The change in volume per atom and distance to the site's neighbours of point defects in crystals that contain palladium

Below are 16 point defects in crystals that contain palladium with their change in volume per atom and distance to the site's neighbours, each calculated with r2SCAN using the unnamed code.

| crystal | crystal structure | defect | change in volume (%) | mean distance to neighbours (Å) |
|---|---|---|---|---|
| LaInPd2 | P6_3/mmc | Lu-doped, cell of 32 atoms | −1.56 | 3.0224 |
| NiPd2PtGe4 | Pm | 25% As | 1.73 | 2.5553 |
| Co3PdSi3Ge | R3 | 16.7% Al | 5.03 | 2.6547 |
| Pd4S | P-42_1c | Se-doped, cell of 40 atoms | 0.80 | 2.4855 |
| ZrTiPd2Si4 | Pm | Bi-doped, cell of 32 atoms | 3.32 | 2.8156 |
| Ti2Pd | I4/mmm | Pt-doped, cell of 27 atoms | −0.07 | 2.7275 |
| Li2PdO2 | Immm | N-doped, cell of 45 atoms | 0.51 | 2.0373 |
| CoPdO2 | R-3m | 25% Fe | −0.49 | 1.9350 |
| Pd9Sn2Bi | P4/mmm | 25% Cd | −0.29 | 2.8425 |
| Ti3Pd5 | P4/mmm | Zr-doped, cell of 32 atoms | 1.23 | 2.9693 |
| Pd | fcc | 3.7% Re | −0.44 | 2.7112 |
| ZrPdSn | half-Heusler | Al-doped, cell of 24 atoms | −0.70 | 2.6923 |
| PdPtGe | Pm | Bi-doped, cell of 27 atoms | 2.75 | 2.8044 |
| Au2PdSn3 | P-3m1 | 16.7% Zn | 0.77 | 2.7933 |
| ZrPd7As2 | I4/mmm | Nb-doped, cell of 50 atoms | −0.28 | 2.8001 |
| Cu2AuPd6Sn3 | Pmmm | 25% Ga | 1.50 | 2.8247 |

In this table, Co3PdSi3Ge with 16.7% Al has the largest change in volume per atom, at 5.03 %, and Lu-doped LaInPd2 the smallest, at −1.56 %. Across the table, the change in volume per atom does not follow the distance to the site's neighbours in any obvious way. With almost equal distance to the site's neighbours (2.6547 Å for Co3PdSi3Ge with 16.7% Al, 2.6923 Å for Al-doped ZrPdSn), these two still differ clearly in change in volume per atom: 5.03 % against −0.70 %.